Computed mean nearest-neighbour distance and maximum zone-centre phonon frequency without LO shift for crystals that contain aluminium

This table lists the mean nearest-neighbour distance and maximum zone-centre phonon frequency without LO shift of 11 crystals that contain aluminium, calculated with PBE+D3(BJ) in SIESTA.

<table>
<tr><th>crystal</th><th>structure</th><th>mean nearest-neighbour distance (Å)</th><th>max. phonon at Γ, no LO shift (cm⁻¹)</th></tr>
<tr><td>ZnAl2SnO6</td><td>P-3m1</td><td>1.913</td><td>841.2</td></tr>
<tr><td>AlInCu2O4</td><td>P-3m1</td><td>1.915</td><td>739.9</td></tr>
<tr><td>AlGaIn2O6</td><td>P-6m2</td><td>1.978</td><td>726.6</td></tr>
<tr><td>AlIn3O6</td><td>R3</td><td>2.013</td><td>619.4</td></tr>
<tr><td>AlGa2P2N</td><td>Imm2</td><td>2.175</td><td>532.2</td></tr>
<tr><td>Al3As2N</td><td>I-4m2</td><td>2.221</td><td>488.8</td></tr>
<tr><td>AlP</td><td>zinc blende</td><td>2.370</td><td>449.8</td></tr>
<tr><td>Al3InP4</td><td>P-43m</td><td>2.400</td><td>436.7</td></tr>
<tr><td>AlIn2P3</td><td>I-4m2</td><td>2.470</td><td>417.6</td></tr>
<tr><td>AlInSbAs</td><td>R3m</td><td>2.567</td><td>353.0</td></tr>
<tr><td>AlGa3In2Sb6</td><td>P3m1</td><td>2.699</td><td>321.8</td></tr>
</table>

Here the ranking by maximum zone-centre phonon frequency without LO shift is the ranking by mean nearest-neighbour distance reversed, all the way through. ZnAl2SnO6 comes out on top for maximum zone-centre phonon frequency without LO shift with 841.2 cm⁻¹, while AlGa3In2Sb6 sits at the bottom with 321.8 cm⁻¹.